Crystals with the hcp structure: calculated density and volume per atom

For each of the 8 crystals with the hcp structure below, the density and volume per atom were calculated with PBE+D3(BJ), using GPAW.

| crystal | density (g/cm³) | volume per atom (Å³) |
|---|---|---|
| Lu | 10.4 | 28.0 |
| Y | 4.7 | 31.5 |
| Hf | 13.6 | 21.9 |
| Zr | 6.8 | 22.4 |
| Nd | 8.0 | 30.1 |
| Sc | 3.2 | 23.4 |
| Mg | 1.8 | 21.9 |
| Ti | 4.8 | 16.4 |

The volume per atom and the density do not appear to be related in any consistent way here. Mean atomic mass in u divided by volume per atom in Å³, multiplied by 1.6605, gives the density in g/cm³.